### Data: density, bulk modulus, elastic constant C44 and band gap of crystals that contain magnesium

For each of 14 crystals that contain magnesium, the table gives density, bulk modulus, elastic constant C44 and band gap. These are PBE results obtained with GPAW 26.7.0.

| crystal | density (g/cm³) | bulk modulus (GPa) | C44 (GPa) | band gap (eV) |
|---|---|---|---|---|
| LiMg (CsCl type) | 1.285 | 26.1 | 29 | 0.000 |
| Mg4PCl5 (P-62m) | 2.025 | 33.5 | 17 | 2.678 |
| MgAl (R-3m) | 2.184 | 53.0 | 31 | 0.000 |
| MgO (zinc blende) | 2.725 | 117.5 | 81 | 3.516 |
| K2MgI4 (I4/mmm) | 3.329 | 12.8 | 4 | 2.493 |
| Mg4PI5 (P-62m) | 3.530 | 21.6 | 13 | 1.210 |
| LiMgSn (half-Heusler) | 3.745 | 34.0 | 15 | 0.000 |
| MgSe (rock salt) | 4.114 | 60.9 | 42 | 1.773 |
| Mg2TeSe (P-6m2) | 4.452 | 52.3 | 18 | 1.173 |
| LiMgBi (half-Heusler) | 5.644 | 33.9 | 22 | 0.000 |
| LiMgPd2 (Heusler) | 6.800 | 84.7 | 50 | 0.000 |
| LaMgAlAu (F-43m) | 6.907 | 61.9 | 19 | 0.000 |
| Ba2MgWO6 (Fm-3m) | 6.999 | 121.7 | 90 | 2.857 |
| MgAu (CsCl type) | 10.172 | 82.5 | 50 | 0.000 |

Crystals with a higher bulk modulus mostly have a higher elastic constant C44 as well. The tendency does not hold for LiMgSn and LiMg. Although the bulk modulus of LiMgSn (34.0 GPa) is higher than that of LiMg (26.1 GPa), its elastic constant C44 (15 GPa) is lower than that of LiMg (29 GPa). The bulk modulus of Ba2MgWO6, 121.7 GPa, is the highest in the table. That of K2MgI4, 12.8 GPa, is the lowest.